Comparison of band gaps across crystals that contain oxygen

This table collects the band gaps of 9 crystals that contain oxygen. The values come from LDA calculations carried out in Quantum ESPRESSO. The structures used here are those obtained by relaxation with PBE+D3(BJ). The column of mean atomic mass derives from composition alone.

| crystal | mean atomic mass (u) | band gap (eV) |
|---|---|---|
| HgO (P3_221) | 108 | 1.37 |
| SnO (Pmn2_1) | 67 | 1.25 |
| HfSnO4 (P-3m1) | 60 | 2.17 |
| WMoO4 (Cm) | 57 | 0.77 |
| Sr3Fe2Br2O5 (I4/mmm) | 51 | 0.00 |
| AlInO2 (P4/mmm) | 43 | 0.00 |
| ZnO (P4/nmm) | 41 | 0.00 |
| GaAgH4O4 (P2/m) | 25 | 0.82 |
| LiO8 (C2/m) | 15 | 0.00 |

A larger band gap generally goes with a higher mean atomic mass. Compare GaAgH4O4 and Sr3Fe2Br2O5. The band gap is larger for GaAgH4O4 (0.82 eV) than for Sr3Fe2Br2O5 (0.00 eV), while the mean atomic mass is lower for GaAgH4O4 (25 u) than for Sr3Fe2Br2O5 (51 u).